The table lists the effective hole mass and band gap of 7 crystals that contain silicon, as calculated with PBE+U in SIESTA 5.4.2. Relaxation of the crystal structures was carried out earlier with PBE.

| crystal | hole mass (mₑ) | band gap (eV) |
|---|---|---|
| Zr2HfSiO8 (I-4) | 2.18 | 4.018 |
| MgSi2GeO6 (R3) | 1.61 | 3.586 |
| HfSiN2O (P2_1) | 2.65 | 3.524 |
| HfTiSiGeO8 (I-4m2) | 2.10 | 2.920 |
| TiSiN2O (Cm) | 1.55 | 2.446 |
| Zr2HfSiO8 (Cmm2) | 2.14 | 2.418 |
| Zr2TiSiO8 (Cmm2) | 2.26 | 2.322 |

No clear relation between the effective hole mass and the band gap is seen in this table. The effective hole mass is nearly the same for Zr2HfSiO8 (I-4) (2.18 mₑ) and Zr2HfSiO8 (Cmm2) (2.14 mₑ), but the band gap differs clearly: 4.018 eV against 2.418 eV.